We calculated the volume per atom and longitudinal speed of sound of 10 crystals that contain tantalum. The method was SevenNet-l3i5, and the program was SevenNet. The results fill the table below.

| crystal | structure | volume per atom (Å³) | longitudinal speed of sound (km/s) |
|---|---|---|---|
| Sc2TaNbO8 | C2 | 11.40 | 5.923 |
| TaAl2Cu | P4/mmm | 14.85 | 5.081 |
| ScTaO4 | Pc | 11.25 | 5.370 |
| K2TaBiO6 | Amm2 | 14.40 | 5.220 |
| TaCoSi | half-Heusler | 15.10 | 4.689 |
| Hf2TaC3 | P-3m1 | 12.09 | 6.107 |
| Ta7CrN8 | P-3m1 | 10.74 | 5.945 |
| Ta3NbC4 | P2/c | 11.30 | 6.487 |
| TaV3B4 | P-1 | 9.74 | 7.624 |
| TaWC | P3m1 | 13.54 | 4.586 |

Crystals with a larger volume per atom mostly have a lower longitudinal speed of sound. The rule is not strict, though. Not every crystal fits. Hf2TaC3 has a larger volume per atom than ScTaO4, 12.09 Å³ against 11.25 Å³. Yet its longitudinal speed of sound is higher, 6.107 km/s against 5.370 km/s. TaV3B4 has the highest longitudinal speed of sound in the table, at 7.624 km/s. TaWC has the lowest, at 4.586 km/s.